# Calculated densities of states near the Fermi level of crystals of two elements

We calculated the densities of states near the Fermi level of 14 crystals of two elements with vdW-DF, using SIESTA. The values are collected below. Before these calculations, all structures had been relaxed with PBE. The column for mean atomic mass is taken from the formula of each crystal rather than calculated.

| crystal | structure | mean atomic mass (u) | DOS within 0.2 eV of the Fermi level (states/eV per atom) |
|---|---|---|---|
| Ga3Pd7 | C2/m | 95.4 | 0.28 |
| Co5Ir | Amm2 | 81.1 | 1.10 |
| NiPd | R-3m | 82.6 | 1.64 |
| ZrAl | WC type | 59.1 | 1.13 |
| CrPd3 | R-3m | 92.8 | 1.22 |
| NiGe | Pnma | 65.7 | 0.33 |
| ZrN | rock salt | 52.6 | 0.33 |
| LaPt2 | cubic Laves | 176.4 | 0.41 |
| GaPt | P2_13 | 132.4 | 0.23 |
| TiC | rock salt | 29.9 | 0.15 |
| TaW | Cmmm | 182.4 | 0.73 |
| NbN | WC type | 53.5 | 0.11 |
| FePd3 | Pmmn | 93.8 | 0.61 |
| Ag2Sn3 | P-3m1 | 114.4 | 0.44 |

In this set, the mean atomic mass does not follow the density of states near the Fermi level in any clear way.